**Computed values of elastic constant C11, elastic constant C12 and elastic constant C33 for crystals of two elements**

The following table gives calculated values for the elastic constant C11, elastic constant C12 and elastic constant C33 of 12 crystals of two elements. All values come from MEAM calculations performed in LAMMPS.

| crystal | C11 (GPa) | C12 (GPa) | C33 (GPa) |
|---|---|---|---|
| MgAl7 (R-3m) | 105.3 | 50.7 | 114.68 |
| Al3Co (P4/mmm) | 203.7 | 92.1 | 137.57 |
| ZrAg (P4/nmm) | 112.3 | 103.3 | 147.72 |
| MnCo3 (P4/mmm) | 198.1 | 186.6 | 208.19 |
| Ti5Co11 (P4mm) | 247.6 | 144.3 | 213.48 |
| V4Pd5 (I4/mmm) | 300.1 | 125.1 | 238.63 |
| Ni5Pd3 (I4/mmm) | 303.1 | 105.1 | 240.93 |
| CoCu2 (P-3m1) | 274.5 | 130.8 | 267.43 |
| Co2Cu (P-3m1) | 307.0 | 146.8 | 284.21 |
| NiPd5 (P-3m1) | 285.0 | 158.9 | 290.01 |
| Fe4Co3 (R3) | 321.6 | 179.5 | 342.65 |
| MnCo3 (R-3m) | 308.3 | 152.8 | 359.08 |

Among the crystals in the table, Fe4Co3 has the highest elastic constant C11, at 321.6 GPa, while MgAl7 has the lowest, at 105.3 GPa. A higher elastic constant C33 is usually accompanied by a higher elastic constant C11 in this table. An exception is CoCu2 compared with V4Pd5. Its elastic constant C33 is higher: 267.43 GPa versus 238.63 GPa. Its elastic constant C11 is lower: 274.5 GPa versus 300.1 GPa.